Gap between filled and empty levels and defect formation energy of oxygen interstitials

The table lists the gap between filled and empty levels and defect formation energy of 7 oxygen interstitials, calculated with r2SCAN in VASP 6.6.1.

| crystal | crystal structure | defect | gap between filled and empty levels (eV) | defect formation energy (eV) |
|---|---|---|---|---|
| RuGe | CsCl type | O interstitial, cell of 33 atoms | 0.00 | 1.7 |
| ScGa5N6 | R3 | O interstitial, cell of 25 atoms | 2.37 | 0.8 |
| Ga2InP3 | P3m1 | O interstitial, cell of 25 atoms | 1.35 | -1.6 |
| CdO | P4_2/mnm | O interstitial, cell of 33 atoms | 0.35 | 0.9 |
| MgZn5O6 | P3m1 | O interstitial, cell of 37 atoms | 1.31 | 1.7 |
| LaYH6O6 | P-6 | O interstitial, cell of 29 atoms | 4.67 | 0.6 |
| Ba2TaBiO6 | R-3 | O interstitial, cell of 41 atoms | 3.10 | 0.8 |

With 4.67 eV, the gap between filled and empty levels of the O interstitial in LaYH6O6 is the largest in the set. With 0.00 eV, that of the O interstitial in RuGe is the smallest. For most pairs of crystals in the table, the one with the larger gap between filled and empty levels has the lower defect formation energy. Compared with the O interstitial in Ga2InP3, the O interstitial in Ba2TaBiO6 has a larger gap between filled and empty levels (3.10 eV against 1.35 eV) and nevertheless a higher defect formation energy (0.8 eV against -1.6 eV). The defects are treated as neutral. Defect energies are given with respect to exchange of atoms with the pure elements.